For 16 crystals of four elements, the maximum zone-centre phonon frequency without LO shift and longitudinal speed of sound were calculated with MACE-MPA-0, using MACE. The table collects the results.

| crystal | structure | max. phonon at Γ, no LO shift (cm⁻¹) | longitudinal speed of sound (km/s) |
|---|---|---|---|
| YSc8InN10 | P-1 | 623 | 8.6 |
| La3TiAl2O9 | Cmmm | 691 | 7.3 |
| TaCr2CN2 | Amm2 | 498 | 6.7 |
| Hf2NbCr2N5 | R3m | 480 | 6.2 |
| LaLuSc2O6 | P-3m1 | 660 | 6.2 |
| HfCo6Si2Ge4 | P-6m2 | 385 | 5.9 |
| FeCo3Ni3Pt | P-4m2 | 236 | 5.6 |
| Hf4Al6CuAu | C2/m | 421 | 5.3 |
| Mg3Cd3SeS5 | P3m1 | 361 | 4.6 |
| NiCuPd4Sn2 | Pmmm | 193 | 4.4 |
| ZnAlGaSe4 | I-4 | 337 | 4.0 |
| La2Al4Ag3Au3 | Amm2 | 319 | 4.0 |
| MnSnPN | P3m1 | 454 | 3.8 |
| In3BiAsP | Pm | 278 | 3.3 |
| Cs2NaLaCl6 | P4/mmm | 267 | 3.0 |
| Hg3TeSeS | P3m1 | 221 | 2.8 |

- YSc8InN10 has the highest longitudinal speed of sound in the table, 8.6 km/s, and Hg3TeSeS has the lowest, at 2.8 km/s.
- Crystals with a higher longitudinal speed of sound mostly have a higher maximum zone-centre phonon frequency without LO shift as well.
- FeCo3Ni3Pt and MnSnPN go against the tendency. With 5.6 km/s against 3.8 km/s, the longitudinal speed of sound of FeCo3Ni3Pt is higher, while its maximum zone-centre phonon frequency without LO shift, 236 cm⁻¹, is lower than that of MnSnPN, 454 cm⁻¹.
- Averaged over the 4 crystals that contain nitrogen, the longitudinal speed of sound is 6.3 km/s. For the remaining crystals it is 4.7 km/s.